# Films that contain silicon compared by density of states near the Fermi level and work function

I run rev-vdW-DF2 calculations in VASP 6.6.1 for 12 films that contain silicon, and the table shows the resulting density of states near the Fermi level and work function. Before these calculations, PBEsol serves to relax the crystal structures.

| crystal | crystal structure | film | DOS within 0.2 eV of the Fermi level (states/eV per atom) | work function (eV) |
|---|---|---|---|---|
| CoNiSi2(010) | Pmc2_1 | 5.7 Å | 0.749 | 4.6 |
| HfSi(100) | Pnma | 10.2 Å | 0.556 | 3.2 |
| Co2NiSi6(11-20) | P-3m1 | 7.5 Å | 0.531 | 5.2 |
| Ni2SiGe(010) | Pmc2_1 | 11.3 Å | 0.484 | 4.6 |
| TiNbSi4(110) | F222 | 8.3 Å | 0.481 | 4.4 |
| IrRuSi2(110) | – | 15 Å, Ru at the surface | 0.462 | 5.0 |
| WMoSi4(110) | Cmme | 7.8 Å | 0.453 | 5.0 |
| La2HgSi2Pb(010) | Imm2 | 9.1 Å | 0.442 | 3.4 |
| SiSn3(110) | I-42d | 8.4 Å | 0.423 | 4.4 |
| NbW2Si6(001) | Fmmm | 20.5 Å | 0.404 | 4.6 |
| CoNiSi4(110) | I4_1/amd | 7.6 Å | 0.379 | 5.2 |
| PtIrSi2(010) | Pmc2_1 | 18.1 Å | 0.175 | 4.9 |

Between the density of states near the Fermi level and the work function, this table shows no clear relation.